**Point defects in crystals that contain tin: defect formation energy and outward shift of the neighbours**

For 10 point defects in crystals that contain tin, the defect formation energy and outward shift of the neighbours were calculated with rev-vdW-DF2 using CP2K. The results are collected in the following table.

```
crystal     crystal structure                                                                        defect  defect formation energy (eV)  mean outward shift of neighbours (Å)
PtSnS4                   P2/m  S-on-Pt antisite, −2.25% biaxial strain in the (001) plane, cell of 24 atoms                         2.101                                  0.19
NbW2SnS8                P-6m2                                     S vacancy (site 1 of 4), cell of 35 atoms                         4.102                                  0.02
SnPbTeSe                  R3m                                                  Sn vacancy, cell of 27 atoms                         1.716                                  0.01
PtSn2Se5S                P3m1                             Se-on-Sn antisite (site 1 of 2), cell of 36 atoms                         1.216                                 -0.03
SnSb2Te4                 R-3m                                    Te vacancy (3-fold site), cell of 27 atoms                         1.659                                 -0.10
Sn2TeSe2S                  Pm                     Sn vacancy (next to 1 S, 3 Se and 2 Te), cell of 23 atoms                         1.891                                 -0.16
Si3Sn3N8                   Pm                             Si-on-Sn antisite (site 2 of 3), cell of 28 atoms                        -4.115                                 -0.26
Si5Ge2SnC4                 Cm                                   Ge vacancy (next to 4 Si), cell of 23 atoms                         0.229                                 -0.28
GeSn                     P3m1                          Ge vacancy (next to 3 Ge and 1 Sn), cell of 31 atoms                         0.617                                 -0.53
SiGeSn2                  P3m1                                   Ge vacancy (next to 4 Si), cell of 31 atoms                         1.462                                 -0.67
```

A higher defect formation energy generally goes together with a larger outward shift of the neighbours in this table. The Ge vacancy in SiGeSn2 and the Si-on-Sn antisite in Si3Sn3N8 run against this tendency. The Ge vacancy in SiGeSn2 has the higher defect formation energy of the two (1.462 eV against -4.115 eV), yet its outward shift of the neighbours is smaller (-0.67 Å against -0.26 Å). The S vacancy in NbW2SnS8 shows the highest defect formation energy, 4.102 eV, whereas the Si-on-Sn antisite in Si3Sn3N8 shows the lowest, -4.115 eV.